Calculated minimum direct gaps of crystals that contain indium

Here we collect the minimum direct gaps of 13 crystals that contain indium. The values come from calculations with HSE06@PBE, run in GPAW. All structures were first relaxed with r2SCAN. The calculations here used those structures. The mean atomic mass is not a calculated result. It follows from the formula.

```
crystal               minimum direct gap (eV)  mean atomic mass (u)
Al3InO6 (R3)                             5.55                  29.2
InBN2 (P-4m2)                            1.96                  38.4
Al2Ga3InN6 (R3)                          3.21                  38.5
Al2GaIn3N6 (P3m1)                        1.23                  46.0
GaInO3 (R3m)                             2.15                  46.5
AlIn4BN6 (P3m1)                          1.07                  48.4
AlInCd2O5 (P6_3/mmc)                     1.93                  49.6
AlGaIn2P4 (P-4m2)                        2.05                  56.3
AlIn2P3 (Cc)                             2.17                  58.3
AlInAs2 (P-4m2)                          1.36                  72.9
Al2In2SbAs3 (Pm)                         1.01                  78.8
Al5In3Sb8 (P3m1)                         0.88                  90.8
InAlSb2 (P-4m2)                          1.07                  96.3
```

In most cases, a larger minimum direct gap comes with a lower mean atomic mass. An exception is AlIn2P3. Its minimum direct gap of 2.17 eV is larger than the 1.23 eV of Al2GaIn3N6. Its mean atomic mass of 58.3 u is higher than the 46.0 u of Al2GaIn3N6. Crystals that contain oxygen number 3. On average their minimum direct gap is 3.21 eV, against 1.60 eV for the others. The minimum direct gap ranges from 0.88 eV for Al5In3Sb8 to 5.55 eV for Al3InO6.